**Survey of net spin moment per atom and degree of spin polarisation near the Fermi level in crystals that contain silicon**

The table lists the net spin moment per atom and degree of spin polarisation near the Fermi level of 15 crystals that contain silicon, calculated with PBEsol in Quantum ESPRESSO.

```
crystal                net moment per atom (μB)  degree of spin polarisation (%)
Mn4Co2SiGe (P-4m2)                         0.75                               98
Co3Pd3Si2 (Pmmm)                           0.40                               74
Co5PtSi3 (Amm2)                            0.47                               58
Co2NiSi (Heusler)                          0.51                               54
FeSi (P6_3/mmc)                            0.69                               53
Mn2Ni4AuSi (R-3m)                          0.99                               27
HfCoSi (half-Heusler)                      0.27                               27
LaMnSi2 (Cmcm)                             0.46                               22
Sc2CoSiN4 (P-6m2)                          0.16                               15
TiSiN (Pmn2_1)                             0.22                               15
V2FeSi (Heusler)                           0.39                               11
VMoSi (half-Heusler)                       0.36                                6
CoPtRu2Si4 (Pm)                            0.02                                5
Ta2VRu3Si3 (Amm2)                          0.04                                2
CoRu3Si3Ge (Pm)                            0.05                                0
```

- The net spin moment per atom and the degree of spin polarisation near the Fermi level broadly increase together across the table.
- An exception is Mn2Ni4AuSi. With a larger net spin moment per atom than Co3Pd3Si2 (0.99 μB and 0.40 μB), it has the lower degree of spin polarisation near the Fermi level (27 % and 74 %).
- Crystals that contain ruthenium, 3 in number, show a mean net spin moment per atom of 0.04 μB, while the others show 0.47 μB.